**Calculated formation energy and band gap of crystals that contain oxygen**

For 6 crystals that contain oxygen, we calculated the formation energy and band gap with r2SCAN+rVV10, using the unnamed code. The results are collected in the table below.

```
crystal            formation energy (eV/atom)  band gap (eV)
SrO (zinc blende)                      -2.803           2.81
SrO2 (Pnma)                            -2.140           3.04
PbZrO3 (Amm2)                          -2.755           3.07
Na2CrO4 (Cmcm)                         -2.086           3.10
CaO (CsCl type)                        -2.819           3.25
ZnWO4 (P2/c)                           -2.184           3.27
```

Knowing the formation energy of a crystal in this set says little about its band gap.